## Computed work function, mean nearest-neighbour distance and surface energy for a set of films with (100) faces that contain germanium

The table lists the work function, mean nearest-neighbour distance and surface energy of 7 films with (100) faces that contain germanium, calculated with PBEsol in VASP.

| crystal | crystal structure | film | work function (eV) | mean nearest-neighbour distance (Å) | surface energy (J/m²) |
|---|---|---|---|---|---|
| TiNiGe2(100) | Pmn2_1 | 3.9 Å | 4.538 | 2.44 | 1.3 |
| Ti2Ag2SiGe(100) | Pmn2_1 | 7.6 Å | 4.325 | 2.54 | 1.8 |
| Ca2Pd2Ge(100) | Fdd2 | 4.9 Å | 3.422 | 2.62 | 1.2 |
| LaCu2Ge2(100) | I4/mmm | 4.2 Å | 3.957 | 2.52 | 1.4 |
| ZrGeTe(100) | P4/nmm | 11.6 Å | 4.204 | 2.80 | 1.3 |
| MnCoGe2(100) | C2/m | 5.5 Å | 4.282 | 2.40 | 1.9 |
| Pd4SiGe(100) | C2/m | 9.9 Å | 4.593 | 2.42 | 1.1 |

In this table, mean nearest-neighbour distance and surface energy show no clear relation.